The following table reports calculated gap between filled and empty levels and maximum atomic spin moment for 7 point defects in crystals that contain titanium, obtained with PBE in VASP 6.6.1.

```
crystal    crystal structure                                                                 defect  gap between filled and empty levels (eV)  max. spin moment of an atom (μB)
TiSi5C6                 P3m1                                             Sc-doped, cell of 48 atoms                                      0.00                              0.17
TiSe2O6               P2_1/c                                             Sb-doped, cell of 36 atoms                                      0.11                              0.22
TiO2                  P3_121                                              F-doped, cell of 27 atoms                                      0.00                              0.23
Mg4TiN4                P-43m                                                                6.25% C                                      0.00                              0.30
BaTiO3                  Cmm2  Ti vacancy, +2.4% biaxial strain in the (110) plane, cell of 29 atoms                                      0.00                              0.45
Sr2HfTiO6               I4/m                                              N-doped, cell of 40 atoms                                      0.49                              0.48
TiMn2SnO6                 R3                                             In-doped, cell of 40 atoms                                      0.00                              4.39
```

The gap between filled and empty levels does not follow the maximum atomic spin moment in any clear way across the table.